### Calculated electron affinity, ionisation energy and minimum direct gap of sheets that contain selenium

Here we look at 15 sheets that contain selenium. Their electron affinity, ionisation energy and minimum direct gap were calculated in GPAW 26.7.0 with PBE0@PBE, and the table below shows the results. The structures entering these calculations come from an earlier relaxation with PBE+D3(BJ).

| crystal | form | electron affinity (eV) | ionisation energy (eV) | minimum direct gap (eV) |
|---|---|---|---|---|
| Sb2Se3 | parallel, Se over Sb | 4.5 | 5.467 | 1.07 |
| As2Se3 | single layer | 3.9 | 5.766 | 1.97 |
| In2SeS | single layer | 3.1 | 6.377 | 3.23 |
| Bi2Te2Se | 3 layers | 4.4 | 5.380 | 1.01 |
| ZrHfSe2S2 | single layer | 4.5 | 6.611 | 2.20 |
| Bi2TeSe2 | turned 180°, Se over Bi | 4.3 | 6.061 | 1.79 |
| WSe2 | 3 layers | 3.2 | 5.394 | 2.88 |
| Bi2Se3 | 3 layers | 4.8 | 5.954 | 1.17 |
| ZrHfSe4 | single layer | 4.4 | 6.262 | 1.91 |
| PtSnSe2S2 | single layer | 4.3 | 6.940 | 2.94 |
| InSe | 4 layers | 3.7 | 6.138 | 2.51 |
| SnSe2 | 2 layers | 4.8 | 6.762 | 2.24 |
| Zr3HfSe8 | single layer | 4.4 | 6.338 | 1.92 |
| In3Se2S | single layer | 3.8 | 6.913 | 3.16 |
| MoSe2 | 2 layers | 3.3 | 5.601 | 2.80 |

The minimum direct gap ranges from 1.01 eV for Bi2Te2Se up to 3.23 eV for In2SeS. Crystals with a larger electron affinity tend to have a smaller minimum direct gap. Not every pair follows the trend. Compare SnSe2 and Bi2TeSe2: the electron affinity is 4.8 eV for SnSe2 and 4.3 eV for Bi2TeSe2, while the minimum direct gap is 2.24 eV and 1.79 eV, so here the minimum direct gap is larger for the crystal whose electron affinity is larger. Another counterexample is found in PtSnSe2S2 and InSe, since PtSnSe2S2 has the larger electron affinity of the two (4.3 eV, compared with 3.7 eV for InSe) and yet its minimum direct gap, 2.94 eV, is larger than the 2.51 eV of InSe. For the 3 crystals in the table that contain bismuth, the minimum direct gap averages 1.32 eV. The other crystals have a mean minimum direct gap of 2.40 eV.